**Crystals with the half-Heusler structure that contain fluorine compared by mean nearest-neighbour distance and density**

Computed with PET-OMat-S (UPET): mean nearest-neighbour distance and density for 11 crystals with the half-Heusler structure that contain fluorine. The mean atomic mass is not a computed result, it follows from the formula.

\begin{tabular}{lrrr}
\hline
crystal & mean nearest-neighbour distance (Å) & mean atomic mass (u) & density (g/cm³) \\
\hline
CaHF & 2.3751 & 20.03 & 2.4 \\
SrHF & 2.5392 & 35.88 & 3.5 \\
MnClF & 2.5383 & 36.46 & 3.6 \\
BaHF & 2.7300 & 52.45 & 4.2 \\
CuClF & 2.4203 & 39.33 & 4.5 \\
ZnHF & 2.1541 & 28.46 & 4.6 \\
CdHF & 2.3308 & 44.14 & 5.6 \\
ZrNF & 2.2544 & 41.41 & 5.8 \\
SnAsF & 2.6923 & 70.88 & 5.9 \\
PbClF & 2.8623 & 87.22 & 6.0 \\
PbHF & 2.5572 & 75.74 & 7.3 \\
\hline
\end{tabular}

Where the mean atomic mass is higher, the mean nearest-neighbour distance is mostly larger as well. Compare CdHF and SrHF: the mean atomic mass of CdHF is higher (44.14 u against 35.88 u), while its mean nearest-neighbour distance is smaller (2.3308 Å against 2.5392 Å). At 2.8623 Å, the mean nearest-neighbour distance of PbClF is the largest here. The mean nearest-neighbour distance of ZnHF, 2.1541 Å, is the smallest.